Listed: maximum zone-centre phonon frequency without LO shift, refractive index at 589 nm and mean nearest-neighbour distance of 17 crystals that contain tellurium. All values were calculated with PBEsol in VASP 6.6.1.

| crystal | max. phonon at Γ, no LO shift (cm⁻¹) | refractive index at 589 nm | mean nearest-neighbour distance (Å) |
|---|---|---|---|
| AlInTe2 (I4/mcm) | 330 | 5.2 | 2.8216 |
| AlAgTe2 (Amm2) | 338 | 3.4 | 2.6435 |
| AlInTe2 (Pnma) | 345 | 3.5 | 2.7545 |
| Mg2Zn3TeS4 (R3m) | 384 | 2.8 | 2.3851 |
| Ge3Te2Se (I4/mmm) | 125 | 3.3 | 2.8411 |
| PbTe (NiAs type) | 108 | 4.9 | 3.2426 |
| Zn3Be2TeS4 (R3m) | 621 | 2.8 | 2.2540 |
| CdCu2SiTe4 (I-42m) | 350 | 3.6 | 2.5803 |
| CuTeCN (P6_3mc) | 2168 | 2.7 | 1.5669 |
| Sn3Te2Se (I4/mmm) | 105 | 3.6 | 3.0282 |
| CdTe (P3_121) | 170 | 4.9 | 2.8356 |
| Sb2Te3 (I4_1md) | 167 | 4.5 | 2.9093 |
| TeO2 (P4_12_12) | 725 | 2.8 | 1.9184 |
| Pb3Te2Se (I4/mmm) | 112 | 5.5 | 3.1072 |
| Cd3Te2Se (I4/mmm) | 134 | 4.4 | 2.8688 |
| Zn3Cd2TeS4 (R3m) | 329 | 3.0 | 2.4023 |
| Cu2HgGeTe4 (I-42m) | 222 | 3.3 | 2.5886 |

The highest refractive index at 589 nm in the table is found for Pb3Te2Se (5.5), the lowest for CuTeCN (2.7). A tendency is seen for the refractive index at 589 nm to be higher in crystals whose mean nearest-neighbour distance is larger. Against the tendency, the refractive index at 589 nm of Sn3Te2Se is lower than that of AlInTe2 (I4/mcm) (3.6 against 5.2), although Sn3Te2Se has the larger mean nearest-neighbour distance (3.0282 Å against 2.8216 Å). A further exception is found for Ge3Te2Se and CdCu2SiTe4: Ge3Te2Se has the larger mean nearest-neighbour distance (2.8411 Å against 2.5803 Å), yet its refractive index at 589 nm is lower than that of CdCu2SiTe4 (3.3 against 3.6). With only one element changing down its group, the refractive index at 589 nm increases throughout: Ge3Te2Se 3.3, Sn3Te2Se 3.6, Pb3Te2Se 5.5.